**Crystals of space group Cm: calculated band gap and effective hole mass**

For 10 crystals of space group Cm, the band gap and effective hole mass were calculated with PBEsol. The program used was SIESTA. The table below shows the results. The structures used here are not relaxed with the same method. They were relaxed earlier with r2SCAN.

```
crystal,band gap (eV),hole mass (mₑ)
MgSi2SnN4,0.81,0.908
TaNbAl2O8,3.59,2.634
MgZn3O4,1.33,0.688
Y3AlInN5,1.14,0.556
Y2ScInN4,0.84,0.525
Al3BN4,3.51,0.759
AlGaIn4N6,0.70,0.301
Ba4Y2ScInSe10,1.48,0.458
Cs4Te5Se,0.45,1.998
Cs4TeSe5,0.74,1.859
```

The effective hole mass is largest for TaNbAl2O8, at 2.634 mₑ, and smallest for AlGaIn4N6, at 0.301 mₑ. Knowing the band gap of a crystal in this table does not tell us much about its effective hole mass. For the 4 crystals that contain indium, the mean effective hole mass is 0.460 mₑ, compared with 1.474 mₑ for the others.

With PBEsol, calculated band gaps usually come out smaller than the measured values.